### Calculated ionisation energy, band gap and electron affinity of films with (001) faces that contain oxygen

This table contains 10 films with (001) faces that contain oxygen. Their ionisation energy, band gap and electron affinity were not taken from experiment but calculated with r2SCAN in the unnamed code.

```
crystal	crystal structure	film	ionisation energy (eV)	band gap (eV)	electron affinity (eV)
TaInO4(001)	P2/c	5.2 Å	7.2	3.400	3.79
SiO2(001)	rutile	5.3 Å	8.3	5.139	3.11
Ga2O3(001)	C2/m	22.6 Å	7.1	1.742	5.32
BaMoO4(001)	I4_1/a	6.3 Å	7.0	4.433	2.55
GeSnO4(001)	P2_1/c	7.7 Å	7.5	1.708	5.82
PbSeO3(001)	P2_1/m	12.8 Å	5.9	3.857	2.09
Th2CeO6(001)	Immm	17.5 Å	4.6	1.959	2.66
Zn2CuAs2O8(001)	P-1	12.6 Å	7.7	1.669	6.07
GaBiO3(001)	Pcca	19.8 Å	4.9	2.337	2.52
Na2Be2O3(001)	P2_1/c	7.4 Å	4.8	3.587	1.26
```

Of all entries, Zn2CuAs2O8(001) has the largest electron affinity, at 6.07 eV, and Na2Be2O3(001) the smallest, at 1.26 eV. The ionisation energy and the electron affinity largely increase together: the larger the electron affinity, the higher the ionisation energy in most cases. One deviation is found for Th2CeO6(001) and PbSeO3(001). The electron affinity is 2.66 eV for Th2CeO6(001) and 2.09 eV for PbSeO3(001), while the ionisation energy is 4.6 eV and 5.9 eV, so the ionisation energy of Th2CeO6(001) is lower despite its larger electron affinity. The electron affinity of BaMoO4(001) is 2.55 eV and that of GaBiO3(001) is 2.52 eV, so the two are close in this respect. Their ionisation energy, however, is 7.0 eV and 4.9 eV respectively.